For 10 crystals that contain tin, the mean nearest-neighbour distances were calculated with r2SCAN, using VASP, and are collected in the table below. Note on the mass column: these values follow from the formulas and are not calculated results.

| crystal | structure | mean atomic mass (u) | mean nearest-neighbour distance (Å) |
|---|---|---|---|
| Mg2ZrSnO6 | I4/m | 35.5 | 2.0789 |
| Sr3ZrSn2O9 | Cmmm | 49.0 | 2.1980 |
| SnO2 | P6_322 | 50.2 | 1.9301 |
| NaSn2BiO6 | P4mm | 56.5 | 2.1060 |
| Cu2SnS3 | Cc | 57.0 | 2.3131 |
| BeCu2SnSe4 | I-42m | 71.3 | 2.3404 |
| Ag2HgSnTe4 | Amm2 | 130.7 | 2.7665 |
| AuSn3 | Cu3Au type | 138.3 | 3.2512 |
| CuAgAu3Sn3 | P3m1 | 139.8 | 2.7212 |
| CuAu3Sn2Sb2 | P2/m | 141.9 | 2.7536 |

No crystal in the table has a mean nearest-neighbour distance above that of AuSn3, which is 3.2512 Å, and none has one below that of SnO2, which is 1.9301 Å. There is a general trend in the table. When the mean nearest-neighbour distance is larger, the mean atomic mass is in most cases higher as well. The trend does not hold for Ag2HgSnTe4 and CuAgAu3Sn3. Although Ag2HgSnTe4 has the larger mean nearest-neighbour distance, 2.7665 Å compared with 2.7212 Å, its mean atomic mass of 130.7 u is lower than that of CuAgAu3Sn3, 139.8 u.